### Maximum atomic spin moment and lattice parameter a of crystals of space group Pmmm that contain platinum

This table collects maximum atomic spin moment and lattice parameter a for 12 crystals of space group Pmmm that contain platinum, each calculated with PBE in SIESTA.

```
crystal     max. spin moment of an atom (μB)  a (Å)
NiPtRhRu                                0.47   3.78
CoNiPtRu                                1.69   3.59
Co2Ni4PdPt                              1.83   3.63
CoNiCuPt                                1.91   3.62
CoNiPdPt                                2.00   3.65
Fe2NiPt                                 2.87   2.66
LiFeNiPt                                3.12   3.29
MnCoNiPt                                3.25   3.69
FePd2Pt                                 3.28   2.75
Mn2Ni4PdPt                              3.43   3.69
MnFe4Pd2Pt                              3.52   3.75
MnNi4Pd2Pt                              3.53   3.64
```

NiPtRhRu and Fe2NiPt mark the two ends of the range in lattice parameter a, with 3.78 Å and 2.66 Å. The maximum atomic spin moment and the lattice parameter a of these crystals vary independently, as far as the table shows. Averaged over the 4 crystals that contain iron, the lattice parameter a is 3.11 Å. The remaining crystals average 3.66 Å. Close in maximum atomic spin moment, at 3.25 μB and 3.28 μB, the crystals MnCoNiPt and FePd2Pt are far apart in lattice parameter a, at 3.69 Å and 2.75 Å.